**Comparing films that contain tungsten by surface energy and mean nearest-neighbour distance**

For each of 18 films that contain tungsten, the table gives the surface energy and mean nearest-neighbour distance, computed with PET-OMAD-S using the UPET code.

| crystal | crystal structure | film | surface energy (J/m²) | mean nearest-neighbour distance (Å) |
|---|---|---|---|---|
| TaW(010) | Cmmm | 11.5 Å | 2.973 | 2.726 |
| W2Mo(001) | Fmmm | 20.2 Å | 3.461 | 2.690 |
| TiW7(010) | Cmmm | 6.7 Å | 3.310 | 2.685 |
| TaW3(110) | Fm-3m | 9.0 Å | 3.332 | 2.682 |
| NbW2Mo(010) | Imm2 | 9.1 Å | 3.072 | 2.680 |
| WMo2(001) | Fmmm | 13.3 Å | 3.003 | 2.668 |
| IrW(100) | Pmma | 6.7 Å | 2.951 | 2.664 |
| W4Mo3(110) | I4/mmm | 11.1 Å | 3.291 | 2.664 |
| W3Mo2(010) | Fmmm | 8.9 Å | 3.277 | 2.652 |
| WMo(010) | Cmmm | 8.9 Å | 3.235 | 2.650 |
| Ti2TaW3(11-20) | P3m1 | 9.0 Å | 2.689 | 2.631 |
| WGe2(101) | I4/mmm | 6.1 Å | 1.764 | 2.630 |
| TaWSi2Ge2(100) | C2/m | 8.2 Å | 1.790 | 2.601 |
| VW2(001) | Fmmm | 19.5 Å | 3.267 | 2.598 |
| W3MoSi8(010) | Cmmm | 7.9 Å | 2.471 | 2.546 |
| W3Si5Ge(100) | Fmm2 | 9.1 Å | 2.126 | 2.535 |
| WAs(10-10) | wurtzite | 7.9 Å | 0.159 | 2.492 |
| ZnWO4(001) | P2/c | 7.5 Å | 1.158 | 1.844 |

W2Mo(001) has the highest surface energy in the table, 3.461 J/m², and WAs(10-10) the lowest surface energy, 0.159 J/m². On the whole, crystals with a larger mean nearest-neighbour distance also have a higher surface energy, though the rule is not strict. The comparison of TaW(010) with W4Mo3(110) goes against the trend. With 2.726 Å to 2.664 Å, TaW(010) has the larger mean nearest-neighbour distance, but with 2.973 J/m² to 3.291 J/m², its surface energy is the lower of the two. A further exception comes from IrW(100) and VW2(001). The mean nearest-neighbour distance of IrW(100) is larger, 2.664 Å compared with 2.598 Å, but its surface energy of 2.951 J/m² is lower than the 3.267 J/m² found for VW2(001). W4Mo3(110) and WGe2(101) have almost the same mean nearest-neighbour distance, 2.664 Å and 2.630 Å, yet their surface energy differs clearly: 3.291 J/m² against 1.764 J/m². The 3 crystals that contain germanium have a mean surface energy of 1.893 J/m², against 2.777 J/m² for the rest.